**Calculated substitution energy, change in volume per atom and distance to the site's neighbours of point defects in crystals that contain indium**

The table below lists the substitution energy, change in volume per atom and distance to the site's neighbours of 7 point defects in crystals that contain indium, as calculated with PBEsol in the unnamed code.

\begin{tabular}{lrrrrr}
\hline
crystal & crystal structure & defect & substitution energy (eV) & change in volume (\%) & mean distance to neighbours (Å) \\
\hline
RbIn2Au4 & I4/mcm & Cs-doped, cell of 28 atoms & 0.19 & 0.991 & 3.4730 \\
GaInP2 & Cm & As-doped, cell of 36 atoms & 0.16 & 0.720 & 2.4460 \\
In2CoAu2 & P3m1 & Ga-doped, cell of 30 atoms & 0.23 & -0.081 & 2.8295 \\
Al3InO6 & R3 & Ge-doped, cell of 40 atoms & 5.71 & 1.624 & 1.9295 \\
Ga3InCu4O8 & P2/m & Hg-doped, cell of 32 atoms & 1.40 & 2.511 & 2.0996 \\
MgIn7 & Fm-3m & Ca-doped, cell of 32 atoms & -1.12 & 0.634 & 3.3232 \\
AlGaIn2SbAs3 & Pm & Fe-doped, cell of 32 atoms & 2.03 & -1.008 & 2.4127 \\
\hline
\end{tabular}

On the whole, crystals with a higher substitution energy have a smaller distance to the site's neighbours. The tendency does not hold in every case. Compare Cs-doped RbIn2Au4 and As-doped GaInP2: the former has the higher substitution energy (0.19 eV against 0.16 eV), but its distance to the site's neighbours is larger (3.4730 Å against 2.4460 Å). The defects are taken to be neutral, and their energies refer to atoms exchanged with the pure elements.